This table holds calculated maximum atomic spin moments for 12 crystals that contain oxygen. The method is PBEsol+U, and the program is VASP 6.6.1. The crystal structures were relaxed beforehand with PBE, a different method from the one used here. Mean atomic mass comes straight from the formula, not from the calculations.

| crystal | structure | mean atomic mass (u) | max. spin moment of an atom (μB) |
|---|---|---|---|
| Ti2GaCuO6 | P4/mmm | 32.5 | 0.08 |
| MgCd2CuO4 | P3m1 | 47.1 | 0.66 |
| Sc3GaCu2O8 | R-3m | 32.8 | 0.84 |
| YTiTa2O8 | C2 | 52.2 | 0.91 |
| CoGeSnO4 | Pm | 44.9 | 2.65 |
| Nd2FeO4 | I4/mmm | 58.3 | 2.88 |
| Fe2SnPbO6 | P4/mmm | 53.4 | 4.08 |
| Ba4Nb2AlFeO12 | Amm2 | 50.5 | 4.22 |
| FeI3O9 | P6_3 | 44.7 | 4.25 |
| Mn2AlO4 | I4_1/amd | 28.7 | 4.33 |
| FeBO3 | R-3c | 22.9 | 4.36 |
| Gd2AlGaO6 | R-3 | 50.7 | 6.86 |

In this table the mean atomic mass and the maximum atomic spin moment show no clear relation. Averaged over the 3 crystals that contain copper, the maximum atomic spin moment is 0.53 μB. Over the remaining ones it is 3.84 μB. The maximum atomic spin moment ranges from 0.08 μB for Ti2GaCuO6 up to 6.86 μB for Gd2AlGaO6.

Not all of these crystals are necessarily makeable, and the calculations do not show which are. Some exist only on paper.